### Calculated band gap and density for crystals of space group I-42m that contain sulfur

For 10 crystals of space group I-42m that contain sulfur I computed the band gap and density using PBE as implemented in VASP. The values are collected below.

```
crystal	band gap (eV)	density (g/cm³)
Be3CdS4	3.21	3.27
Mg3ZnS4	2.99	2.48
Zn4SeS3	1.77	4.32
Zn4Se3S	1.34	4.85
Zn4S3O	1.34	4.33
Cd4SeS3	0.89	4.81
Cd3HgS4	0.63	5.29
Cd4Se3S	0.60	5.16
Cu2ZnSnS4	0.00	4.46
FeRu2SnS4	0.00	5.47
```

Crystals with a larger band gap mostly have a lower density, though not without exceptions. An exception I find is Cd3HgS4, whose band gap (0.63 eV) is larger than that of Cu2ZnSnS4 (0.00 eV) while its density (5.29 g/cm³) is higher than that of Cu2ZnSnS4 (4.46 g/cm³).

With PBE, the calculated band gaps usually come out smaller than the measured values.